### Lattice parameter a and product of resistivity and mean free path of crystals with the fluorite structure

Listed are 11 crystals with the fluorite structure with their lattice parameter a and product of resistivity and mean free path, as calculated with PBEsol in VASP. Mean atomic masses are taken from the formulas, not from the calculations.

```
crystal  a (Å)  resistivity × mean free path (×10⁻¹⁶ Ω m²)  mean atomic mass (u)
LuI2      7.33                                       17.03                142.92
ScI2      7.23                                       16.07                 99.59
ScBr2     6.67                                       13.69                 68.25
HfBr2     6.51                                       11.62                112.77
CaSi2     6.51                                       12.88                 32.08
PtSn2     6.46                                       13.97                144.17
ScCl2     6.27                                       12.01                 38.62
HfCl2     6.13                                       12.32                 83.13
NiPt2     5.68                                        8.17                149.62
CoCu2     5.42                                        6.70                 62.01
LuN2      5.30                                        4.90                 67.66
```

The product of resistivity and mean free path ranges from 4.90 ×10⁻¹⁶ Ω m² for LuN2 to 17.03 ×10⁻¹⁶ Ω m² for LuI2. The lattice parameter a and the product of resistivity and mean free path largely follow each other: a larger lattice parameter a usually comes with a larger product of resistivity and mean free path. One exception is HfBr2 compared with HfCl2: its lattice parameter a is larger (6.51 Å against 6.13 Å), but its product of resistivity and mean free path is smaller (11.62 ×10⁻¹⁶ Ω m² against 12.32 ×10⁻¹⁶ Ω m²). Along ScCl2 12.01 ×10⁻¹⁶ Ω m², ScBr2 13.69 ×10⁻¹⁶ Ω m², ScI2 16.07 ×10⁻¹⁶ Ω m², where only one element changes down its group, the product of resistivity and mean free path rises at each step.